## Calculated band gap and volume per atom for crystals that contain barium

The band gap and volume per atom given here for 8 crystals that contain barium were obtained by calculation, using PBE as implemented in VASP 6.6.1.

```
crystal            band gap (eV)  volume per atom (Å³)
BaNa2MgN2O8 (P-3)          4.393                 11.76
Ba2ZnB6O12 (R-3)           4.739                 12.04
Ba2LaNi3O7 (Pmmm)          0.000                 13.84
BaZr2SnO6 (I-42m)          2.726                 14.67
BaSrIn2O5 (Cm)             0.950                 16.99
BaWO4 (I4_1/a)             4.643                 17.59
BaLiP (P-6m2)              0.698                 25.63
Ba3SrCl4O2 (Cm)            3.539                 29.27
```

The volume per atom ranges from 11.76 Å³ for BaNa2MgN2O8 to 29.27 Å³ for Ba3SrCl4O2. There is no clear connection between the band gap and the volume per atom among these crystals.